These are calculated values, not measured ones: formation energy, mean nearest-neighbour distance, density and density of states near the Fermi level for 7 crystals that contain nitrogen, computed with PBEsol using SIESTA.

| crystal | structure | formation energy (eV/atom) | mean nearest-neighbour distance (Å) | density (g/cm³) | DOS within 0.2 eV of the Fermi level (states/eV per atom) |
|---|---|---|---|---|---|
| ScN | rock salt | -2.350 | 2.24 | 4.4 | 0.030 |
| TiNbN2 | I4_1/amd | -1.798 | 2.12 | 7.0 | 0.448 |
| TaNb2CN2 | P-6m2 | -1.184 | 2.21 | 10.4 | 0.408 |
| TaVN | P4/nmm | -1.146 | 2.11 | 11.9 | 0.460 |
| VWN2 | P-6m2 | -1.130 | 2.11 | 11.7 | 0.464 |
| Nb5C2N3 | R-3m | -1.116 | 2.19 | 8.1 | 0.434 |
| Li5MoAs2N | P4/mmm | -0.573 | 2.23 | 4.0 | 0.379 |

There is a tendency for the mean nearest-neighbour distance to be smaller where the density is higher. The trend breaks for TaNb2CN2 and TiNbN2. Although TaNb2CN2 has the higher density of the two (10.4 g/cm³ and 7.0 g/cm³), its mean nearest-neighbour distance is larger, at 2.21 Å against 2.12 Å. Li5MoAs2N sits at the low end with a density of 4.0 g/cm³, and TaVN at the high end with 11.9 g/cm³.